Crystals of three elements and their Poisson's ratio and elastic constant C13

The following table contains calculated values: the Poisson's ratio and elastic constant C13 of 13 crystals of three elements, obtained with HSE06 in the unnamed code. The mean atomic mass follows from the formula and is therefore not a calculated result.

| crystal | structure | Poisson's ratio | mean atomic mass (u) | C13 (GPa) |
|---|---|---|---|---|
| Ta2Al3Rh | P6_3/mmc | 0.248 | 91 | 124 |
| NiPd2Sn | P4/mmm | 0.325 | 98 | 132 |
| VMo2N3 | R32 | 0.253 | 47 | 225 |
| HfTaGe | I4/mmm | 0.297 | 144 | 101 |
| ZrHf3N4 | P4/mmm | 0.259 | 85 | 127 |
| TaW2N3 | R32 | 0.279 | 98 | 266 |
| Ta2Al3Pt | P6_3/mmc | 0.243 | 106 | 120 |
| V6CN2 | P-31m | 0.284 | 38 | 202 |
| Ti2Co3Ir3 | R-3m | 0.255 | 106 | 138 |
| Al4GaN5 | R-3m | 0.184 | 25 | 68 |
| LaAgO2 | R-3m | 0.376 | 70 | 65 |
| CaAl2Te4 | P-42m | 0.400 | 86 | 18 |
| Ta3WN4 | P-6m2 | 0.243 | 98 | 187 |

TaW2N3 shows the highest elastic constant C13 in the table (266 GPa), while the lowest belongs to CaAl2Te4 (18 GPa). No clear connection between the elastic constant C13 and the Poisson's ratio can be seen among these crystals.